# The density, lattice parameter c, volume per atom and product of resistivity and mean free path of crystals of space group P4/mmm

We look at 10 crystals of space group P4/mmm in this table. The columns hold the density, lattice parameter c, volume per atom and product of resistivity and mean free path. Every value was calculated with SIESTA 5.4.2 using LDA.

| crystal | density (g/cm³) | c (Å) | volume per atom (Å³) | resistivity × mean free path (×10⁻¹⁶ Ω m²) |
|---|---|---|---|---|
| ZnPd | 10.831 | 3.276 | 13.170 | 10.6 |
| IrRu | 18.104 | 3.774 | 13.450 | 3.9 |
| RhW | 16.719 | 3.870 | 14.240 | 7.5 |
| PdPt | 17.361 | 3.843 | 14.419 | 4.1 |
| IrW | 21.534 | 3.873 | 14.499 | 7.8 |
| AuRh | 16.718 | 3.888 | 14.892 | 4.6 |
| AuPd | 16.500 | 3.820 | 15.266 | 8.9 |
| TiAl | 4.040 | 4.014 | 15.383 | 8.4 |
| AgAu | 15.529 | 4.056 | 16.298 | 8.9 |
| AgPb | 11.909 | 3.651 | 21.966 | 10.5 |

Which crystal has the largest product of resistivity and mean free path? It is ZnPd, at 10.6 ×10⁻¹⁶ Ω m². The smallest belongs to IrRu, at 3.9 ×10⁻¹⁶ Ω m². The product of resistivity and mean free path and the density tend to move in opposite directions in this table. A crystal with a larger product of resistivity and mean free path will most often have a lower density. A few may break the pattern.

Not every pair follows the trend. For IrW the product of resistivity and mean free path is 7.8 ×10⁻¹⁶ Ω m² and the density is 21.534 g/cm³. For PdPt they are 4.1 ×10⁻¹⁶ Ω m² and 17.361 g/cm³. So IrW has the larger product of resistivity and mean free path, but its density is higher. Another exception is AgPb compared with TiAl. The product of resistivity and mean free path of AgPb is larger (10.5 ×10⁻¹⁶ Ω m² vs. 8.4 ×10⁻¹⁶ Ω m²). Its density, however, is higher (11.909 g/cm³ vs. 4.040 g/cm³).